# The formation energy and minimum optical phonon frequency of crystals of three elements, calculated

The table gives formation energy and minimum optical phonon frequency for 8 crystals of three elements, calculated with r2SCAN in the unnamed plane-wave code.

```
crystal	formation energy (eV/atom)	min. optical phonon at Γ (cm⁻¹)
LuNi2Ge2 (I4/mmm)	-0.65	78.5
LaY4N5 (R-3m)	-1.86	52.1
LiSc2Rh (Heusler)	-0.57	147.4
Ta2NbN3 (R32)	-1.34	219.9
LaRuC (P4/nmm)	-0.11	40.7
Al5GaN6 (P3m1)	-1.47	101.9
Ga3As2P (Imm2)	-0.48	83.8
TiZnO3 (Pna2_1)	-2.59	90.4
```

Knowing the minimum optical phonon frequency of a crystal in this table says little about its formation energy.